**Calculated volume per atom and density of states near the Fermi level of crystals of space group P-6m2**

Listed below are the volume per atom and density of states near the Fermi level of 10 crystals of space group P-6m2. All values were obtained from calculations with PBEsol in GPAW 26.7.0.

```json
[
  {"crystal": "BeSiN2", "volume per atom (Å³)": 9.506, "DOS within 0.2 eV of the Fermi level (states/eV per atom)": 0.11},
  {"crystal": "Li4InGe", "volume per atom (Å³)": 16.858, "DOS within 0.2 eV of the Fermi level (states/eV per atom)": 0.32},
  {"crystal": "ZrW4C5", "volume per atom (Å³)": 10.736, "DOS within 0.2 eV of the Fermi level (states/eV per atom)": 0.35},
  {"crystal": "LiMg2", "volume per atom (Å³)": 21.406, "DOS within 0.2 eV of the Fermi level (states/eV per atom)": 0.44},
  {"crystal": "Pd4GeSn", "volume per atom (Å³)": 15.572, "DOS within 0.2 eV of the Fermi level (states/eV per atom)": 0.47},
  {"crystal": "RuMo3N4", "volume per atom (Å³)": 9.857, "DOS within 0.2 eV of the Fermi level (states/eV per atom)": 0.53},
  {"crystal": "NbPt6Mo", "volume per atom (Å³)": 15.190, "DOS within 0.2 eV of the Fermi level (states/eV per atom)": 0.59},
  {"crystal": "Co3Si2", "volume per atom (Å³)": 11.606, "DOS within 0.2 eV of the Fermi level (states/eV per atom)": 0.90},
  {"crystal": "Cr4GaInC2", "volume per atom (Å³)": 11.488, "DOS within 0.2 eV of the Fermi level (states/eV per atom)": 0.94},
  {"crystal": "Mn3Fe3Si2", "volume per atom (Å³)": 10.836, "DOS within 0.2 eV of the Fermi level (states/eV per atom)": 1.00}
]
```

No clear relation between the volume per atom and the density of states near the Fermi level is seen in this table. Although the volume per atom of ZrW4C5 (10.736 Å³) is close to that of Mn3Fe3Si2 (10.836 Å³), their density of states near the Fermi level differs clearly: 0.35 states/eV per atom against 1.00 states/eV per atom. The density of states near the Fermi level ranges from 0.11 states/eV per atom for BeSiN2 to 1.00 states/eV per atom for Mn3Fe3Si2.